The table below lists the bulk modulus and shear modulus of 21 crystals of space group C2, all calculated with PET-OMat-S in UPET.

| crystal | bulk modulus (GPa) | shear modulus (GPa) |
|---|---|---|
| Al2Cu2SeS3 | 77.0 | 33.6 |
| Al8Ag2PtRu | 105.7 | 20.0 |
| ZrTi2VSi6Ge2 | 133.8 | 96.5 |
| NbCrP8 | 112.6 | 71.2 |
| Hf2Nb4C5 | 221.6 | 150.4 |
| V4Si7Ge | 166.6 | 126.5 |
| TiTaSi3Ge | 152.4 | 107.6 |
| ZnHg2Te3 | 15.6 | 10.2 |
| HfV2O6 | 8.9 | 8.3 |
| V2MnAuO7 | 65.5 | 33.6 |
| Hf2Nb4B3C2 | 197.8 | 139.1 |
| Cd2CuAg3I8 | 11.6 | 5.6 |
| Mg2Hg2GePb3As8 | 43.5 | 18.0 |
| Ge4Se5S3 | 17.1 | 12.0 |
| Zn2Ge2As3P | 61.8 | 40.1 |
| V4Pd5Pt3 | 199.3 | 84.5 |
| CdHg5S6 | 14.0 | 9.2 |
| Fe3Ni3C2 | 215.6 | 80.8 |
| Si3GeO8 | 16.2 | 34.3 |
| Mg2Si2As3P | 60.5 | 29.2 |
| Ti3TaSi6Ge2 | 140.8 | 103.2 |

As a rule of thumb, the shear modulus follows the bulk modulus here. A crystal whose bulk modulus is higher mostly has a shear modulus that is higher. The tendency does not hold everywhere. Compared with Si3GeO8, Al8Ag2PtRu has a higher bulk modulus (105.7 GPa against 16.2 GPa) but a lower shear modulus (20.0 GPa against 34.3 GPa). The shear modulus ranges from 5.6 GPa for Cd2CuAg3I8 up to 150.4 GPa for Hf2Nb4C5. Calculations of this kind do not show whether all of these crystals can actually be made, and some of them exist only on paper.